The density, lattice parameter a and minimum direct gap below were calculated for 7 crystals of space group P4/mmm that contain oxygen with LDA+U, using VASP. The mean atomic mass is not a calculated result but follows from the formula.

\begin{tabular}{lrrrr}
\hline
crystal & density (g/cm³) & mean atomic mass (u) & a (Å) & minimum direct gap (eV) \\
\hline
BaSn2PbO6 & 8.348 & 67.79 & 4.0719 & 2.098 \\
HfTiPb2O6 & 9.630 & 73.68 & 5.6294 & 2.271 \\
BaTi2PbO6 & 7.241 & 53.63 & 3.9490 & 2.392 \\
Ba2HfTiO6 & 7.461 & 59.70 & 5.7162 & 2.624 \\
Sr2HfTiO6 & 6.563 & 49.76 & 5.6136 & 2.772 \\
BaZr2PbO6 & 7.304 & 62.30 & 4.1382 & 3.506 \\
BaHf2PbO6 & 9.603 & 79.75 & 4.1015 & 3.653 \\
\hline
\end{tabular}

The lattice parameter a says little about the density in this set of crystals. Ba2HfTiO6 has the largest lattice parameter a in the table, 5.7162 Å, and BaTi2PbO6 the smallest lattice parameter a, 3.9490 Å.

BaZr2PbO6 and BaHf2PbO6 have nearly the same lattice parameter a (4.1382 Å and 4.1015 Å) but clearly different density: 7.304 g/cm³ against 9.603 g/cm³. The 4 crystals that contain hafnium have a mean lattice parameter a of 5.2652 Å, the others one of 4.0530 Å.